## Comparing mean nearest-neighbour distances among crystals that contain tin

Using GPAW with PBE+D3(BJ), the mean nearest-neighbour distances were calculated for 9 crystals that contain tin, and the results are gathered in the table. Note on the columns: the mean atomic mass is derived from the formula, not from the calculations.

| crystal | mean atomic mass (u) | mean nearest-neighbour distance (Å) |
|---|---|---|
| SiGe2Sn (P-4m2) | 73.0 | 2.49 |
| PtSnS4 (P2/m) | 73.7 | 2.43 |
| SnF4 (I4/mmm) | 38.9 | 1.96 |
| ZrSn2Te3SeS2 (P3m1) | 94.9 | 2.74 |
| WSnSe2S2 (P3m1) | 87.4 | 2.57 |
| In4Au3Sn (P4mm) | 146.1 | 2.98 |
| Ge2Sn2TeSe3S4 (P3m1) | 73.0 | 2.60 |
| GeSn3S8 (I-42m) | 57.1 | 2.35 |
| PtSnSe4 (C2/c) | 104.9 | 2.55 |

The mean nearest-neighbour distance spans from 1.96 Å for SnF4 up to 2.98 Å for In4Au3Sn. Looking down the table, the crystals with a higher mean atomic mass mostly show a larger mean nearest-neighbour distance as well. Not every crystal follows this pattern. Compare PtSnSe4 and Ge2Sn2TeSe3S4, whose mean atomic mass values are 104.9 u and 73.0 u, respectively. Although the mean atomic mass of PtSnSe4 is higher, its mean nearest-neighbour distance (2.55 Å) is smaller than that of Ge2Sn2TeSe3S4 (2.60 Å).